For 16 crystals that contain silicon, VASP calculations at the r2SCAN level give the mean nearest-neighbour distance and density shown below. The mean atomic mass is derived from the formula alone.

```
crystal                mean nearest-neighbour distance (Å)  mean atomic mass (u)  density (g/cm³)
ZrHfSi2O8 (Cm)                                       1.746                 37.82              5.2
ZrSiO4 (P4/nbm)                                      1.753                 30.55              5.2
Zr2SiSnO8 (I-4m2)                                    1.840                 38.10              5.2
Si5SnC6 (P31m)                                       1.904                 27.60              4.1
Si8Ge3C5 (Pm)                                        1.911                 31.41              3.9
SiO2 (fluorite)                                      1.962                 20.03              4.3
Si4GeC (P3m1)                                        2.174                 32.83              3.2
Ni2MoSi3 (R3m)                                       2.319                 49.60              6.1
Co3PtSi4 (R3)                                        2.340                 60.53              8.8
Ni3Pd3Si2Ge (P-6)                                    2.375                 69.35              9.0
Si7Sn (Cm)                                           2.381                 39.41              3.0
NiSiGe (half-Heusler)                                2.399                 53.14              6.2
Pt8Si7Ge (Pm)                                        2.423                114.37             12.4
TiIrSi2 (P2_1/m)                                     2.435                 74.06              8.7
PtRuSiGe (Pm)                                        2.447                 99.22             11.1
ZrHf2TaSi8 (C222)                                    2.606                 71.15              7.5
```

- The mean nearest-neighbour distance is largest for ZrHf2TaSi8, at 2.606 Å, and smallest for ZrHfSi2O8, at 1.746 Å.
- The mean atomic mass is mostly higher where the mean nearest-neighbour distance is larger.
- Against this tendency, the mean nearest-neighbour distance of SiO2 exceeds that of ZrHfSi2O8 (1.962 Å against 1.746 Å), while its mean atomic mass is lower: 20.03 u against 37.82 u.
- A further exception is ZrHf2TaSi8 against Pt8Si7Ge: its mean nearest-neighbour distance is larger (2.606 Å against 2.423 Å), but its mean atomic mass is lower (71.15 u against 114.37 u).
- With almost equal mean nearest-neighbour distances, 2.399 Å and 2.423 Å, NiSiGe and Pt8Si7Ge still differ clearly in mean atomic mass: 53.14 u against 114.37 u.